Below are calculated values of the maximum shift of a host atom and defect formation energy for 10 sulfur interstitials, obtained with PBEsol in the unnamed code.

```
crystal	crystal structure	defect	max. shift of a host atom (Å)	defect formation energy (eV)
K2HfSb2S6	P-3	S interstitial, cell of 34 atoms	0.4	0.717
Ge3Sn3Te5S	P1	S interstitial, cell of 25 atoms	1.1	0.733
CuAsS	Pnma	S interstitial, cell of 25 atoms	1.1	1.241
Zn3TeSeS	P3m1	S interstitial, cell of 37 atoms	0.9	1.242
Cr2FeS4	spinel	S interstitial, cell of 29 atoms	1.4	1.323
MgZn2CdS4	P3m1	S interstitial, +1.5% biaxial strain in the (0001) plane, cell of 33 atoms	1.2	1.495
Sb4Te3S3	P-1	S interstitial, cell of 31 atoms	0.3	1.823
Zn3CdSeS3	Cm	S interstitial, cell of 33 atoms	0.9	1.910
ZnGa2S4	I-4	S interstitial, cell of 36 atoms	1.2	1.915
InS	Pnnm	S interstitial, cell of 33 atoms	1.0	2.086
```

The defect formation energy is highest for the S interstitial in InS (2.086 eV) and lowest for the S interstitial in K2HfSb2S6 (0.717 eV). We see no clear connection between the defect formation energy and the maximum shift of a host atom among these crystals.